Calculated work function and density of states near the Fermi level across films that contain silicon

Here we have 12 films that contain silicon. Their work function and density of states near the Fermi level were computed with PBE, using CP2K. For the structures, we relied on a prior relaxation with LDA.

```
crystal	crystal structure	film	work function (eV)	DOS within 0.2 eV of the Fermi level (states/eV per atom)
MgAl2InSi2(100)	Pmn2_1	6.0 Å	4.107	0.24
Co2PdSi6(10-11)	P-3m1	12.4 Å	4.901	0.36
Ni2SiGe(001)	P2_1	4.6 Å	4.651	0.42
HfTiSi3Ge(100)	C2	8.6 Å	4.128	0.46
WMoSi4(100)	C2/m	7.8 Å	4.502	0.48
CoSi2(111)	fluorite	6.1 Å	5.129	0.56
ZrTi2Ta3Si6(100)	–	10 Å, Zr at the surface	3.935	0.56
TaSi2(0001)	P6_222	4.4 Å	4.518	0.58
TiSi2(010)	Fddd	6.1 Å	4.851	0.60
TiTaSi2(100)	Cmmm	10.5 Å	4.193	0.63
TiVSi4(001)	–	8 Å, V at the surface	4.143	0.68
Ta2Si(101)	I4/mcm	7.7 Å	4.147	0.77
```

At one end of the density of states near the Fermi level range we find Ta2Si(101) with 0.77 states/eV per atom, and at the other end MgAl2InSi2(100) with 0.24 states/eV per atom. The work function and the density of states near the Fermi level appear to vary independently across this table. Averaged over the 4 crystals that contain tantalum, the density of states near the Fermi level is 0.64 states/eV per atom, compared with 0.47 states/eV per atom for the rest.